The table below lists band gap and effective electron mass for 6 crystals of three elements. These are calculated values, obtained with MS2 using VASP 6.6.1. All structures used here come from an earlier relaxation with rev-vdW-DF2.

\begin{tabular}{lrr}
\hline
crystal & band gap (eV) & electron mass (mₑ) \\
\hline
Sc2TeSe2 (R3m) & 0.474 & 0.5 \\
MoTeSe (P6\_3mc) & 0.743 & 0.5 \\
WMoTe4 (P-6m2) & 0.774 & 0.5 \\
MgPbO2 (P4mm) & 1.931 & 0.3 \\
SnPb2I6 (P3m1) & 2.167 & 0.4 \\
AlB2N3 (Cm) & 3.434 & 1.4 \\
\hline
\end{tabular}

The band gap does not say much about the effective electron mass here. The two do not follow any clear pattern. Looking at the effective electron mass, the range runs from 0.3 mₑ for MgPbO2 up to 1.4 mₑ for AlB2N3.